For a first look at films that contain aluminium, the table shows the density of states near the Fermi level and maximum atomic spin moment of 8 of them, as calculated with PBEsol in Quantum ESPRESSO 7.5.

```
crystal          crystal structure                    film  DOS within 0.2 eV of the Fermi level (states/eV per atom)  max. spin moment of an atom (μB)
CrAl2FeGe2(001)              P-4m2                  17.2 Å                                                       0.56                              1.80
MnAlNi2(110)               Heusler                   6.1 Å                                                       0.62                              3.44
AlCo3Ag2(11-20)                  –  8 Å, Al at the surface                                                       0.79                              1.85
TaMn2Al(110)               Heusler                   4.2 Å                                                       0.81                              1.92
AlFe2Co(110)                     –  8 Å, Al at the surface                                                       0.95                              2.55
Mn2AlW(110)                Heusler                   4.1 Å                                                       0.97                              1.75
AlCo3Ru2(100)                    –  9 Å, Al at the surface                                                       1.18                              1.51
HfTi6Al(0001)                    –  9 Å, Al at the surface                                                       1.42                              0.33
```

As a general tendency, the maximum atomic spin moment is smaller where the density of states near the Fermi level is higher. AlFe2Co(110) and CrAl2FeGe2(001) go against this. With 0.95 states/eV per atom, AlFe2Co(110) has the higher density of states near the Fermi level (for CrAl2FeGe2(001) it is 0.56 states/eV per atom), but the maximum atomic spin moment of AlFe2Co(110), 2.55 μB, is larger than that of CrAl2FeGe2(001), 1.80 μB.